### Computed maximum gap near the Fermi level and substitution energy, point defects in crystals that contain nitrogen

I used Quantum ESPRESSO with PBEsol to calculate the maximum gap near the Fermi level and substitution energy of the 17 point defects in crystals that contain nitrogen in this table.

| crystal | crystal structure | defect | max. gap near the Fermi level (eV) | substitution energy (eV) |
|---|---|---|---|---|
| AgCSN | C2/c | B-doped, cell of 32 atoms | 2.19 | 0.414 |
| AlGaIn2N4 | P3m1 | Si-doped, cell of 32 atoms | 0.37 | 1.423 |
| InN | wurtzite | Bi-doped, cell of 36 atoms | 0.24 | 1.908 |
| Ga4InN5 | I-4 | Se-doped, cell of 30 atoms | 0.85 | 2.163 |
| Al2GaInN4 | Pm | Sn-doped, cell of 32 atoms | 1.44 | 2.394 |
| Si2GeN4 | Cc | In-doped, cell of 28 atoms | 3.16 | 2.722 |
| AlBN2 | P3m1 | Zn-doped, −1% biaxial strain in the (0001) plane, cell of 36 atoms | 3.84 | 2.862 |
| Si2Ge3SnN8 | Pm | Ga-doped, cell of 28 atoms | 1.96 | 2.917 |
| Al2InN3 | P3m1 | Ge-doped, cell of 36 atoms | 0.52 | 2.956 |
| Ga3AlN4 | P3m1 | P-doped, cell of 32 atoms | 1.19 | 3.144 |
| ScAl2InN4 | R3m | Hg-doped, cell of 32 atoms | 1.43 | 3.422 |
| GaAlN2 | Pmn2_1 | C-doped, cell of 32 atoms | 2.42 | 4.247 |
| Ga5InN6 | P3m1 | Hg-doped, cell of 36 atoms | 0.71 | 4.476 |
| Si2N2O | Cmc2_1 | S-doped, cell of 30 atoms | 2.75 | 4.860 |
| YAlIn2N4 | Pm | Pb-doped, cell of 32 atoms | 0.66 | 4.910 |
| YScInN3 | P3m1 | Sn-doped, cell of 24 atoms | 0.63 | 5.149 |
| AlN | wurtzite | Sn-doped, cell of 48 atoms | 3.07 | 5.427 |

There is no clear tendency linking maximum gap near the Fermi level and substitution energy among these entries. Mean maximum gap near the Fermi level: 0.76 eV for the 9 crystals that contain indium, 2.57 eV for the others. The maximum gap near the Fermi level ranges from 0.24 eV for Bi-doped InN to 3.84 eV for Zn-doped AlBN2. I treat the defects as neutral and take the energies for exchange of atoms with the pure elements.